**Calculated lattice parameter a and Young's modulus of crystals of space group P4/nmm that contain nitrogen**

For 7 crystals of space group P4/nmm that contain nitrogen, lattice parameter a and Young's modulus were computed with SevenNet at the SevenNet-0 level and are collected below.

\begin{tabular}{lrr}
\hline
crystal & a (Å) & Young's modulus (GPa) \\
\hline
BaZnNF & 3.834 & 51.51 \\
YScN2 & 3.357 & 255.23 \\
ScInN2 & 3.247 & 234.78 \\
ZrHfN2 & 3.233 & 248.90 \\
ZrNbN2 & 3.207 & 199.49 \\
ZrMoN2 & 3.131 & 132.03 \\
TaNbN & 3.098 & 127.91 \\
\hline
\end{tabular}

No clear relation between lattice parameter a and Young's modulus is apparent in this table. The largest lattice parameter a in the table belongs to BaZnNF (3.834 Å), the smallest to TaNbN (3.098 Å).